The table lists the longitudinal speed of sound and bulk modulus of 9 crystals of space group R-3m that contain sulfur, calculated with PET-OMat-S in UPET. The mean atomic mass is computed from the formula and is not an output of the calculations.

\begin{tabular}{lrrr}
\hline
crystal & longitudinal speed of sound (km/s) & mean atomic mass (u) & bulk modulus (GPa) \\
\hline
Pb2Se3S & 2.6 & 113.90 & 25 \\
CsLuS2 & 3.8 & 93.00 & 43 \\
PtSn3Se2S6 & 3.8 & 75.13 & 39 \\
Ge4SnSe3S2 & 4.3 & 71.03 & 54 \\
Cu2SeS & 4.8 & 59.53 & 96 \\
ZrSn3S8 & 4.1 & 58.65 & 36 \\
TiSn3S8 & 4.3 & 55.04 & 38 \\
FeNi4S8 & 4.7 & 42.08 & 60 \\
Zn2Cr3AlS8 & 6.1 & 40.73 & 86 \\
\hline
\end{tabular}

Zn2Cr3AlS8 shows the highest longitudinal speed of sound in the table (6.1 km/s). The lowest longitudinal speed of sound belongs to Pb2Se3S (2.6 km/s). Ranked by longitudinal speed of sound, the crystals largely fall in the reverse order in mean atomic mass, but the match is not exact. Cu2SeS is an exception to this: its longitudinal speed of sound is higher than that of TiSn3S8 (4.8 km/s against 4.3 km/s), yet its mean atomic mass is higher (59.53 u against 55.04 u).